### Calculated band gaps of crystals of space group C2

Listed below are the band gaps of 9 crystals of space group C2, as calculated with r2SCAN in VASP 6.6.1. For the crystal structures, a prior relaxation with PBE was used. Unlike the other columns, the mean atomic mass was not calculated but taken from the formula.

```
crystal     band gap (eV)  mean atomic mass (u)
Zr3Hf5Si8           0.000                  86.9
Al8Ag2PtRu          0.000                  60.6
Sn2CO6              2.348                  38.4
Cs2BiAsO4           2.636                  76.7
In2AsPO8            2.776                  38.6
CdSi2GeO7           3.475                  32.1
Ge2CO6              3.962                  28.1
SiO2                6.400                  20.0
Si2CO6              6.808                  18.2
```

Along Si2CO6 6.808 eV, Ge2CO6 3.962 eV, Sn2CO6 2.348 eV, where one element moves down its group of the periodic table, the band gap goes down at every step. As a tendency, mean atomic mass drops as band gap grows. Entries with a larger band gap generally show a lower mean atomic mass. Not every pair follows this. Cs2BiAsO4 has a larger band gap than Al8Ag2PtRu, 2.636 eV against 0.000 eV, yet its mean atomic mass is higher: 76.7 u against 60.6 u.